# Table: band gaps of crystals of space group Cm

For 15 crystals of space group Cm, we calculated the band gaps with HSE06, using VASP. The results are collected in the following table. Before these calculations, all structures were relaxed with r2SCAN. The mean atomic mass is taken from the formula of each crystal rather than from the calculations.

| crystal | mean atomic mass (u) | band gap (eV) |
|---|---|---|
| GaAl3N4 | 26 | 4.9 |
| Al4As3P | 45 | 2.4 |
| AlGaAsP | 51 | 2.2 |
| Lu2SiGeO7 | 51 | 6.1 |
| ZnCdO2 | 52 | 1.6 |
| SiGe3 | 61 | 0.7 |
| Ga4As3P | 67 | 1.6 |
| Cu2HgSnSeS3 | 78 | 0.7 |
| Ge3Sb2Te3S3 | 85 | 0.5 |
| In4As3P | 89 | 0.6 |
| AlGa4Sb5 | 91 | 0.9 |
| Cu4SiSnTe6 | 97 | 0.0 |
| MnCdTe2 | 106 | 2.1 |
| SnPb2Te2S | 137 | 0.8 |
| HgCdTe2 | 142 | 0.6 |

The largest band gap in the table belongs to Lu2SiGeO7, with 6.1 eV, and the smallest to Cu4SiSnTe6, with 0.0 eV. The mean atomic mass and the band gap tend to move in opposite directions: where the mean atomic mass is higher, the band gap is usually smaller. MnCdTe2 and SiGe3 go against this tendency. With a mean atomic mass of 106 u, MnCdTe2 is above SiGe3 (61 u), while the band gap of MnCdTe2, 2.1 eV, is larger than that of SiGe3, 0.7 eV. The 3 crystals that contain tin have a mean band gap of 0.5 eV, while the others average 2.0 eV.